The table summarizes r2SCAN+D3(BJ) results from VASP for the interlayer binding energy and mean nearest-neighbour distance of 7 sheets that contain antimony.

```
crystal                       form  binding energy of the two layers (J/m²)  mean nearest-neighbour distance (Å)
BiSbTe2Se  turned 180°, Te over Sb                                    0.307                                 3.01
ScSbTe3    turned 180°, Te over Sb                                    0.310                                 2.93
BiSbSe3    turned 180°, Se over Sb                                    0.310                                 2.85
BiSbTe2S   turned 180°, Te over Te                                    0.313                                 2.93
BiSbTeSe2     parallel, Se over Te                                    0.323                                 2.90
Sb2TeSe2      parallel, Se over Te                                    0.330                                 2.87
GaSb          parallel, Sb over Ga                                    0.413                                 2.75
```

The mean nearest-neighbour distance and the interlayer binding energy tend to run counter to each other, with a larger mean nearest-neighbour distance generally accompanied by a lower interlayer binding energy. BiSbTeSe2 does not fit this tendency: its mean nearest-neighbour distance is larger than that of BiSbSe3 (2.90 Å against 2.85 Å), yet its interlayer binding energy is higher (0.323 J/m² against 0.310 J/m²). The largest mean nearest-neighbour distance in the table belongs to BiSbTe2Se (3.01 Å), and the smallest to GaSb (2.75 Å).